## Computed minimum direct gap and ionisation energy of films that contain gallium

The table lists the minimum direct gap and ionisation energy of 10 films that contain gallium, which we calculate with revPBE in GPAW. The structures come from a prior relaxation with PBEsol.

| crystal | crystal structure | film | minimum direct gap (eV) | ionisation energy (eV) |
|---|---|---|---|---|
| Ga2O3(001) | C2/m | 11.3 Å | 1.21 | 6.7 |
| AlGaS3(100) | C2/m | 7.6 Å | 1.02 | 6.1 |
| AgGaS2(110) | I-42d | 10.0 Å | 1.81 | 5.8 |
| Al3Ga2AsP4(010) | Cm | 7.8 Å | 1.57 | 5.4 |
| AlGaSbP(11-20) | R3m | 4.1 Å | 1.85 | 5.3 |
| Ga2InP3(010) | Imm2 | 5.9 Å | 0.91 | 5.3 |
| GaP(110) | zinc blende | 9.6 Å | 1.71 | 5.2 |
| AlGa3As2P2(010) | Cm | 5.9 Å | 0.53 | 5.2 |
| GaIn2AsP2(010) | Imm2 | 8.2 Å | 1.11 | 4.9 |
| Sc2GaN3(010) | Immm | 4.5 Å | 1.44 | 3.9 |

The minimum direct gap does not follow the ionisation energy in any clear way across these crystals. Close values of the ionisation energy (5.3 eV for AlGaSbP(11-20), 5.2 eV for AlGa3As2P2(010)) do not bring close values of the minimum direct gap, which are 1.85 eV and 0.53 eV. The minimum direct gap is largest for AlGaSbP(11-20), at 1.85 eV, and smallest for AlGa3As2P2(010), at 0.53 eV.